Runs in SevenNet 0.13.0 with SevenNet-l3i5 gave the elastic constant C13, shear modulus and maximum zone-centre phonon frequency without LO shift of the 19 crystals of space group P-6m2 listed in the table.

| crystal | C13 (GPa) | shear modulus (GPa) | max. phonon at Γ, no LO shift (cm⁻¹) |
|---|---|---|---|
| Na4CaCS | 17.58 | 6 | 310.10 |
| Ti2Se2O | 27.17 | 39 | 407.42 |
| NbVC2 | 37.63 | 68 | 659.47 |
| Eu2Sc2As2C | 42.61 | 21 | 479.35 |
| Ca3TiAs2C | 45.20 | 14 | 475.51 |
| CdAgN | 46.21 | 19 | 582.21 |
| MgAu4Ge | 85.94 | 5 | 237.24 |
| Co3Cu5 | 87.91 | 37 | 333.72 |
| Hf4AlGeC2 | 99.04 | 63 | 511.23 |
| TiNbAlC | 102.44 | 69 | 545.19 |
| ZrCo6Si3Ge3 | 111.01 | 80 | 424.55 |
| Ni5CuRu | 115.92 | 62 | 306.35 |
| AlNi4Si | 116.15 | 41 | 381.60 |
| Co5Pd | 136.16 | 70 | 309.33 |
| HfNbN2 | 144.05 | 131 | 716.01 |
| TiCo6Mo | 148.17 | 59 | 274.73 |
| CrNi3 | 159.69 | 73 | 313.35 |
| NbCo6Mo | 182.98 | 56 | 268.64 |
| FeNiIr2 | 215.96 | 95 | 400.69 |

Crystals with a higher elastic constant C13 mostly had a higher shear modulus as well. One case ran the other way: NbCo6Mo, with the higher elastic constant C13 (182.98 GPa against 111.01 GPa for ZrCo6Si3Ge3), had a shear modulus of 56 GPa, lower than the 80 GPa of ZrCo6Si3Ge3. For the 4 crystals that contain nickel, the mean elastic constant C13 came to 151.93 GPa. For the remaining crystals it came to 87.61 GPa.